The density of states near the Fermi level and work function shown here were obtained from PW91 calculations in SIESTA 5.4.2 for 10 films that contain niobium. All crystals had first been relaxed with PBE, and these structures were then used for the calculations.

\begin{tabular}{lrrrr}
\hline
crystal & crystal structure & film & DOS within 0.2 eV of the Fermi level (states/eV per atom) & work function (eV) \\
\hline
NbIr3(111) & Cu3Au type & 4.5 Å & 1.2 & 4.489 \\
TiNb3O8(010) & Cmmm & 6.9 Å & 0.7 & 4.106 \\
Ta2NbRu3(110) & P4/mmm & 4.3 Å & 1.1 & 4.095 \\
TiNbSi2(100) & Immm & 5.4 Å & 0.9 & 3.844 \\
Zr2Ti2NbN5(100) & C2/m & 18.2 Å & 0.4 & 3.722 \\
TiNbB2(100) & Pmn2\_1 & 9.3 Å & 0.5 & 3.673 \\
HfNbN2(010) & C2/m & 7.7 Å & 0.6 & 3.534 \\
TiNbN2(11-20) & P-6m2 & 8.9 Å & 0.7 & 3.390 \\
Hf5NbC6(010) & C2/m & 14.7 Å & 0.3 & 2.973 \\
Ti4NbN5(001) & Immm & 22.8 Å & 0.4 & 2.793 \\
\hline
\end{tabular}

When the crystals were compared, those with a larger work function mostly also had a higher density of states near the Fermi level. An exception to this was Zr2Ti2NbN5(100): its work function (3.722 eV) was larger than that of TiNbN2(11-20) (3.390 eV), but its density of states near the Fermi level (0.4 states/eV per atom) was lower than that of TiNbN2(11-20) (0.7 states/eV per atom).